# Results for crystals that contain lithium: bulk modulus, volume per atom, minimum optical phonon frequency and Young's modulus

The table lists the bulk modulus, volume per atom, minimum optical phonon frequency and Young's modulus of 18 crystals that contain lithium, as calculated at the PET-OMat-S level with UPET.

```json
[
  {"crystal": "Li2Pd7Pt7 (Cm)", "bulk modulus (GPa)": 171.4, "volume per atom (Å³)": 15.004, "min. optical phonon at Γ (cm⁻¹)": 52.1, "Young's modulus (GPa)": 156.85},
  {"crystal": "Li2TaCo3O8 (R-3m)", "bulk modulus (GPa)": 129.6, "volume per atom (Å³)": 9.890, "min. optical phonon at Γ (cm⁻¹)": 91.6, "Young's modulus (GPa)": 162.07},
  {"crystal": "Li2CoRhO4 (C2/m)", "bulk modulus (GPa)": 125.8, "volume per atom (Å³)": 8.919, "min. optical phonon at Γ (cm⁻¹)": 173.6, "Young's modulus (GPa)": 162.49},
  {"crystal": "Li2NbBiO6 (R-3)", "bulk modulus (GPa)": 120.2, "volume per atom (Å³)": 11.731, "min. optical phonon at Γ (cm⁻¹)": 118.3, "Young's modulus (GPa)": 175.64},
  {"crystal": "LiMnSnO4 (Pmc2_1)", "bulk modulus (GPa)": 100.1, "volume per atom (Å³)": 11.688, "min. optical phonon at Γ (cm⁻¹)": 84.0, "Young's modulus (GPa)": 126.95},
  {"crystal": "Li6MnCoN4 (I222)", "bulk modulus (GPa)": 91.4, "volume per atom (Å³)": 9.031, "min. optical phonon at Γ (cm⁻¹)": 117.9, "Young's modulus (GPa)": 151.49},
  {"crystal": "LiIn2Ru (Heusler)", "bulk modulus (GPa)": 90.2, "volume per atom (Å³)": 17.374, "min. optical phonon at Γ (cm⁻¹)": 134.8, "Young's modulus (GPa)": 97.35},
  {"crystal": "LiCuS (P4_2/mmc)", "bulk modulus (GPa)": 69.6, "volume per atom (Å³)": 14.423, "min. optical phonon at Γ (cm⁻¹)": 45.3, "Young's modulus (GPa)": 85.01},
  {"crystal": "LiLaCdP2 (Pmmm)", "bulk modulus (GPa)": 57.6, "volume per atom (Å³)": 20.230, "min. optical phonon at Γ (cm⁻¹)": 49.5, "Young's modulus (GPa)": 81.59},
  {"crystal": "Li3BiO4 (I-42m)", "bulk modulus (GPa)": 54.4, "volume per atom (Å³)": 12.485, "min. optical phonon at Γ (cm⁻¹)": 192.2, "Young's modulus (GPa)": 75.00},
  {"crystal": "LiLaCdAs2 (Pmmm)", "bulk modulus (GPa)": 54.4, "volume per atom (Å³)": 22.231, "min. optical phonon at Γ (cm⁻¹)": 40.1, "Young's modulus (GPa)": 71.23},
  {"crystal": "Ca4LiGaAs4 (Cm)", "bulk modulus (GPa)": 41.2, "volume per atom (Å³)": 24.642, "min. optical phonon at Γ (cm⁻¹)": 78.5, "Young's modulus (GPa)": 62.58},
  {"crystal": "LiAlGe (P4/nmm)", "bulk modulus (GPa)": 39.6, "volume per atom (Å³)": 18.415, "min. optical phonon at Γ (cm⁻¹)": 72.6, "Young's modulus (GPa)": 51.09},
  {"crystal": "Li3Mg3Ag2 (Amm2)", "bulk modulus (GPa)": 34.3, "volume per atom (Å³)": 18.612, "min. optical phonon at Γ (cm⁻¹)": 62.3, "Young's modulus (GPa)": 33.31},
  {"crystal": "NaLi2As (Heusler)", "bulk modulus (GPa)": 33.4, "volume per atom (Å³)": 16.642, "min. optical phonon at Γ (cm⁻¹)": 145.8, "Young's modulus (GPa)": 58.19},
  {"crystal": "Li4Pt (Im-3m)", "bulk modulus (GPa)": 32.8, "volume per atom (Å³)": 19.622, "min. optical phonon at Γ (cm⁻¹)": -182.8, "Young's modulus (GPa)": 38.27},
  {"crystal": "Li5BrCl4 (R-3m)", "bulk modulus (GPa)": 29.8, "volume per atom (Å³)": 17.787, "min. optical phonon at Γ (cm⁻¹)": 50.7, "Young's modulus (GPa)": 47.10},
  {"crystal": "Li6MnCl8 (Fm-3m)", "bulk modulus (GPa)": 26.2, "volume per atom (Å³)": 18.497, "min. optical phonon at Γ (cm⁻¹)": 97.0, "Young's modulus (GPa)": 42.02}
]
```

A higher Young's modulus is, in most cases, accompanied by a higher bulk modulus. Li2NbBiO6 goes against this: its Young's modulus is higher than that of Li2Pd7Pt7 (175.64 GPa against 156.85 GPa), yet its bulk modulus is lower (120.2 GPa against 171.4 GPa). The highest bulk modulus in the table is found for Li2Pd7Pt7 (171.4 GPa), and the lowest for Li6MnCl8 (26.2 GPa).

Imaginary phonon frequencies are represented in the table by negative numbers. When at least one is found, the structure cannot be regarded as stable in this form.